**Band gaps for crystals with the wurtzite structure**

We calculated the band gaps of 11 crystals with the wurtzite structure with LDA (VWN), using FLEUR. The values are collected below. Before these calculations, all structures had been relaxed with PBEsol. Mean atomic masses come directly from the formulas, not from the calculations.

```json
[
  {"crystal": "SiC", "band gap (eV)": 2.169, "mean atomic mass (u)": 20.05},
  {"crystal": "MgO", "band gap (eV)": 3.379, "mean atomic mass (u)": 20.15},
  {"crystal": "BP", "band gap (eV)": 0.877, "mean atomic mass (u)": 20.89},
  {"crystal": "AlP", "band gap (eV)": 1.805, "mean atomic mass (u)": 28.98},
  {"crystal": "GaP", "band gap (eV)": 1.215, "mean atomic mass (u)": 50.35},
  {"crystal": "SiGe", "band gap (eV)": 0.357, "mean atomic mass (u)": 50.36},
  {"crystal": "NbN", "band gap (eV)": 0.000, "mean atomic mass (u)": 53.46},
  {"crystal": "SnC", "band gap (eV)": 1.004, "mean atomic mass (u)": 65.36},
  {"crystal": "InAs", "band gap (eV)": 0.000, "mean atomic mass (u)": 94.87},
  {"crystal": "BiP", "band gap (eV)": 0.000, "mean atomic mass (u)": 119.98},
  {"crystal": "PtGe", "band gap (eV)": 0.000, "mean atomic mass (u)": 133.86}
]
```

The series BP 0.877 eV, AlP 1.805 eV, GaP 1.215 eV shows no steady trend in the band gap down the group. There is a general tendency for the band gap to be smaller in crystals where the mean atomic mass is higher. GaP goes against this tendency. Its mean atomic mass is higher than that of BP (50.35 u against 20.89 u), yet its band gap is larger (1.215 eV against 0.877 eV).